**Results for crystals of space group R3m: band gaps**

Below are 9 crystals of space group R3m. Their band gaps come from PBEsol calculations run in GPAW 26.7.0. These values rest on structures relaxed earlier with PBE. Unlike the other columns, the mean atomic mass comes from the formula, not from the calculations.

```
crystal     mean atomic mass (u)  band gap (eV)
ScTaPd2Ge2                    97           0.59
Ta3V8W                        95           0.00
AlGaAsN                       46           0.00
ScTaPd2Pb2                   142           0.41
ScTaPd2Si2                    82           0.63
SiGeSn2O8                     39           2.18
K2MoBr3Cl3                    58           0.00
ZnHgTeS                      106           0.00
ScTaPd2Sn2                   113           0.46
```

The mean atomic masses do not follow the band gaps in any clear way in these data. The series ScTaPd2Si2 0.63 eV, ScTaPd2Ge2 0.59 eV, ScTaPd2Sn2 0.46 eV, ScTaPd2Pb2 0.41 eV differs in one element only, taken from successive rows of one group. The band gap falls throughout.